Densities of states near the Fermi level for a set of crystals that contain titanium

Listed below are 7 crystals that contain titanium together with their densities of states near the Fermi level, as calculated in Elk 10.4.9 at the WC level. The geometries used here come from an earlier relaxation with PBEsol. The mean atomic mass in the table is not a calculated result. It follows directly from the chemical formula.

```json
[
  {"crystal": "TiTa", "structure": "R-3m", "mean atomic mass (u)": 114, "DOS within 0.2 eV of the Fermi level (states/eV per atom)": 1.51},
  {"crystal": "TiTaAl2", "structure": "Pmmm", "mean atomic mass (u)": 71, "DOS within 0.2 eV of the Fermi level (states/eV per atom)": 0.63},
  {"crystal": "Ti3Ir", "structure": "Pm-3n", "mean atomic mass (u)": 84, "DOS within 0.2 eV of the Fermi level (states/eV per atom)": 1.35},
  {"crystal": "ZrTiPdSi3", "structure": "Amm2", "mean atomic mass (u)": 55, "DOS within 0.2 eV of the Fermi level (states/eV per atom)": 0.70},
  {"crystal": "TiGa", "structure": "P4/mmm", "mean atomic mass (u)": 59, "DOS within 0.2 eV of the Fermi level (states/eV per atom)": 0.68},
  {"crystal": "TiRu", "structure": "CsCl type", "mean atomic mass (u)": 74, "DOS within 0.2 eV of the Fermi level (states/eV per atom)": 0.27},
  {"crystal": "TiTaGe2", "structure": "R-3m", "mean atomic mass (u)": 94, "DOS within 0.2 eV of the Fermi level (states/eV per atom)": 0.59}
]
```

The density of states near the Fermi level ranges from 0.27 states/eV per atom for TiRu up to 1.51 states/eV per atom for TiTa. We find no clear pattern linking the mean atomic mass to the density of states near the Fermi level in this set.